Calculations with PET-MAD-S 1.6 in UPET supply the Poisson's ratio, formation energy, density and Young's modulus of 8 crystals that contain tellurium, and the table collects the results.

```
crystal        structure  Poisson's ratio  formation energy (eV/atom)  density (g/cm³)  Young's modulus (GPa)
Cd5TeS4              R3m            0.372                     -0.7488            5.013                  41.98
Zn4TeSe3            Pmm2            0.284                     -0.7897            5.391                  72.83
Cd5PbTeSe5            Cm            0.399                     -0.6615            5.798                  20.10
ZnCd2HgTe2Se2         Pm            0.340                     -0.5687            6.169                  42.57
GeTe           rock salt            0.199                     -0.0171            6.241                  89.64
LaTe           CsCl type            0.319                     -1.5848            7.195                  57.27
HfTiTe4               Pc            0.324                     -0.7077            7.364                  67.01
Hg2Sn2Te3Se         C2/m            0.337                     -0.2079            7.817                  42.79
```

Crystals with a higher Poisson's ratio tend to have a lower Young's modulus, although this is a tendency rather than a strict rule. A counterexample is provided by HfTiTe4, whose Poisson's ratio of 0.324 is higher than the 0.319 of LaTe, while its Young's modulus (67.01 GPa) is nevertheless higher than the 57.27 GPa of LaTe.